**Density of states near the Fermi level and work function of films that contain ruthenium**

Calculations with LDA in GPAW gave density of states near the Fermi level and work function for 9 films that contain ruthenium, as tabulated below. Before the calculations, each structure was relaxed with PBEsol.

| crystal | crystal structure | film | DOS within 0.2 eV of the Fermi level (states/eV per atom) | work function (eV) |
|---|---|---|---|---|
| HfRu(110) | CsCl type | 9.1 Å | 0.618 | 4.65 |
| Ni3Ru(100) | Pmmn | 8.2 Å | 1.738 | 5.49 |
| Ba2RuO4(001) | I4/mmm | 13.3 Å | 0.584 | 2.32 |
| TiRuGe(001) | – | 12 Å, Ti at the surface | 0.471 | 4.09 |
| BaRu2As2(101) | – | 8 Å, As at the surface | 0.939 | 4.46 |
| AlNiRu(001) | Cmcm | 9.4 Å | 1.057 | 4.93 |
| Co3RuSi4(001) | – | 9 Å, Ru at the surface | 0.499 | 4.69 |
| CoRu(001) | – | 8 Å, Ru at the surface | 1.760 | 5.65 |
| TiTaRu2Ge2(001) | – | 12 Å, Ta at the surface | 0.604 | 3.98 |

Density of states near the Fermi level generally follows work function: crystals whose work function is larger mostly have a higher density of states near the Fermi level. An exception: TiRuGe(001) has a work function of 4.09 eV against 2.32 eV for Ba2RuO4(001), so the larger value, but a density of states near the Fermi level of 0.471 states/eV per atom against 0.584 states/eV per atom, which is lower. Density of states near the Fermi level is highest for CoRu(001) (1.760 states/eV per atom) and lowest for TiRuGe(001) (0.471 states/eV per atom).